Crystals that contain hydrogen: entropy at 298 K, Poisson's ratio and volume per atom

Listed below are 18 crystals that contain hydrogen together with their entropy at 298 K, Poisson's ratio and volume per atom, as calculated in UPET at the PET-OMAD-S level.

```
crystal             entropy at 298 K (J/(K·mol of atoms))  Poisson's ratio  volume per atom (Å³)
Sr2HN (R-3m)                                        24.50             0.11                  19.1
CaGeBH (P3m1)                                       16.76             0.14                  12.9
AlHO2 (Pmn2_1)                                       8.28             0.16                   7.0
SrAl2H2 (P-3m1)                                     20.69             0.18                  16.0
Mg2FeH6 (Fm-3m)                                     10.60             0.18                   7.1
BaSr2Al3Si3H3 (R3)                                  23.16             0.20                  19.1
SrGaSiH (P3m1)                                      25.95             0.20                  18.0
BaSr2Al3Ge3H3 (R3)                                  26.79             0.21                  19.4
BaGaSiH (P3m1)                                      27.70             0.21                  20.0
CaH2 (fluorite)                                     11.99             0.21                  12.7
CaAlSiH (P3m1)                                      21.05             0.22                  16.7
CaGaSiH (P3m1)                                      24.01             0.22                  16.4
SrGaGeH (P3m1)                                      29.74             0.23                  18.5
BaGaSnH (P3m1)                                      33.98             0.23                  23.2
InHO2 (Pmn2_1)                                      15.38             0.28                   9.9
HfH2 (I4/mmm)                                       14.03             0.41                   8.5
ZrH2 (I4/mmm)                                       11.71             0.42                   8.9
TiH2 (I4/mmm)                                        9.21             0.44                   7.0
```

The entropy at 298 K and the volume per atom tend to rise together: a higher entropy at 298 K mostly goes with a larger volume per atom. The trend does not hold for SrGaSiH and BaSr2Al3Si3H3. Although the entropy at 298 K of SrGaSiH is higher (25.95 J/(K·mol of atoms) against 23.16 J/(K·mol of atoms)), its volume per atom of 18.0 Å³ is smaller than the 19.1 Å³ of BaSr2Al3Si3H3. Of the crystals listed, BaGaSnH has the highest entropy at 298 K (33.98 J/(K·mol of atoms)) and AlHO2 the lowest (8.28 J/(K·mol of atoms)). The series CaGaSiH 24.01 J/(K·mol of atoms), SrGaSiH 25.95 J/(K·mol of atoms), BaGaSiH 27.70 J/(K·mol of atoms) replaces one element by the next one down its group, and the entropy at 298 K grows each time. If we separate out the 5 crystals that contain gallium, their mean entropy at 298 K comes to 28.28 J/(K·mol of atoms), compared with 16.47 J/(K·mol of atoms) for the rest.